Calculated band gaps of crystals that contain thallium

We calculated the band gaps of 17 crystals that contain thallium with WC, using FLEUR MaX-R8.1, and collected the results in this table. For the structures, we relied on a prior relaxation with r2SCAN. No calculation is needed for the mean atomic mass, since the formula fixes it.

```
crystal,band gap (eV),mean atomic mass (u)
Tl2CdCl4 (I4/mmm),2.72,94.7
KTlPb2I6 (Amm2),2.18,141.9
TlPbI3 (Cmcm),2.02,158.5
TlI (Cmcm),1.98,165.6
TlI (CsCl type),1.63,165.6
YTlTe2 (I4/mcm),1.08,137.1
TlPbI2Br (Pmmm),1.01,149.1
TlGeI3 (R3m),0.95,131.5
GaTlTe2 (I4/mcm),0.48,132.3
Tl2SeS (Ima2),0.30,129.9
InTlSe2 (R3m),0.24,119.3
TlAuPd2 (Pm-3m),0.00,153.5
YTlAu2 (Heusler),0.00,171.8
TlAuPd2 (P4/mmm),0.00,153.5
Sc3TlC (Pm-3m),0.00,70.3
Tl2SnI6 (Fm-3m),0.00,143.2
TlAuPd2 (Heusler),0.00,153.5
```

The mean atomic mass hardly tells KTlPb2I6 and Tl2SnI6 apart (141.9 u against 143.2 u). The band gap does, with 2.18 eV against 0.00 eV. Knowing the mean atomic mass of a crystal here doesn't tell you much about its band gap. On average, the band gap is 0.00 eV for the 4 crystals that contain gold and 1.12 eV for the rest.

Band gaps from WC tend to be smaller than those found by measurement.